Listed below are 14 crystals that contain selenium with their density, volume per atom and minimum direct gap, each worked out in SIESTA with LDA.

```
crystal        structure  density (g/cm³)  volume per atom (Å³)  minimum direct gap (eV)
Li2H2SeO              Pm              2.7                  11.4                      2.7
Li2Se       antifluorite              3.0                  17.0                      3.5
W2SeS3                Cm              8.5                  17.6                      1.5
MoSeS             P6_3mc              6.3                  18.2                      1.6
Mg5TeSe4            I4/m              4.4                  21.1                      1.6
Zn4CdSe2S3           R3m              4.9                  21.2                      1.4
Zn6TeSe5            P3m1              5.6                  22.5                      0.6
HfSnSe2S2           P3m1              6.3                  23.0                      1.2
SnSeS             P6_3mc              5.4                  23.5                      0.7
W4Te7Se             P3m1              9.9                  23.8                      0.7
ZnCd2Se3            P3m1              5.8                  25.1                      0.6
Sn2Pb2Se3S            Pm              7.3                  26.2                      0.7
Ta2Se5              Pbam              6.7                  26.9                      0.6
Bi2TeSe2            R-3m              8.0                  29.1                      0.4
```

A larger volume per atom mostly goes with a smaller minimum direct gap in this table, although the trend is not strict. W4Te7Se goes against this: its volume per atom is larger than that of Zn6TeSe5 (23.8 Å³ against 22.5 Å³), yet its minimum direct gap is larger (0.7 eV against 0.6 eV).